We calculated the maximum gap near the Fermi level and distance to the site's neighbours of 13 point defects in crystals that contain antimony with PBEsol in the unnamed code. The results are collected in the table below.

| crystal | crystal structure | defect | max. gap near the Fermi level (eV) | mean distance to neighbours (Å) |
|---|---|---|---|---|
| BiSbTeSe2 | – | I-doped, sheet, cell of 35 atoms | 0.786 | 3.3160 |
| ScBiSb2Se6 | – | Cd-doped, sheet, cell of 40 atoms | 0.801 | 3.0795 |
| GeSb2Te4 | – | Sn-doped, sheet, cell of 28 atoms | 0.472 | 3.0763 |
| RhSbS4 | – | 12.5% Bi, sheet | 0.265 | 2.8057 |
| Al3Ga2Sb5 | C2 | Cd-doped, cell of 30 atoms | 0.805 | 2.7535 |
| Zr3Ni3Sb4 | I-43d | Co-doped, cell of 40 atoms | 0.433 | 2.6124 |
| ScSbTe2Se | – | Hg-doped, sheet, cell of 35 atoms | 0.544 | 2.6113 |
| BiSb3Br4O4 | – | Pb-doped, sheet, cell of 24 atoms | 1.750 | 2.5427 |
| Al2In2SbAs3 | Pmm2 | P-doped, cell of 32 atoms | 0.346 | 2.4939 |
| CdSbS2Br | C2/m | Al-doped, cell of 30 atoms | 1.509 | 2.4934 |
| Al2GaInSbAs3 | P1 | 16.7% Ge | 0.290 | 2.4592 |
| In6SbAs2P3 | P31m | O-doped, cell of 36 atoms | 0.235 | 2.3190 |
| ScSbO4 | I-4 | Cd-doped, cell of 48 atoms | 3.133 | 2.1159 |

Of all crystals in the table, I-doped BiSbTeSe2 has the largest distance to the site's neighbours and Cd-doped ScSbO4 the smallest. The maximum gap near the Fermi level does not follow the distance to the site's neighbours in any clear way for these crystals. For the 3 crystals that contain selenium, the mean distance to the site's neighbours is 3.0023 Å, compared with 2.5672 Å for the others.